Calculated band gap and formation energy for crystals of space group P2/m that contain arsenic

The numbers in this table are calculated, not measured: band gap and formation energy for 7 crystals of space group P2/m that contain arsenic, from PBEsol runs in Quantum ESPRESSO 7.5. The mean atomic mass doesn't depend on the calculations at all. It follows from the formula.

```
crystal     mean atomic mass (u)  band gap (eV)  formation energy (eV/atom)
BaNiPdAs2                  90.46           0.00                      −0.699
Ga3SbAs2                   80.13           0.00                      −0.003
Mo2AsPO                    62.76           0.00                      −0.543
RbLaMg4As4                 62.13           0.93                      −0.804
BaCaMg4As4                 57.43           1.03                      −0.931
RbYMg4As4                  57.13           0.71                      −0.764
RbMg4ScAs4                 52.73           0.39                      −0.670
```

The 4 crystals that contain magnesium have a mean band gap of 0.77 eV. For the others the mean is 0.00 eV. Roughly speaking, formation energy runs against band gap: a larger band gap mostly goes with a lower formation energy. Compare RbMg4ScAs4 with BaNiPdAs2: band gap is 0.39 eV and 0.00 eV, formation energy is −0.670 eV/atom and −0.699 eV/atom. So RbMg4ScAs4 has the larger band gap but the higher formation energy.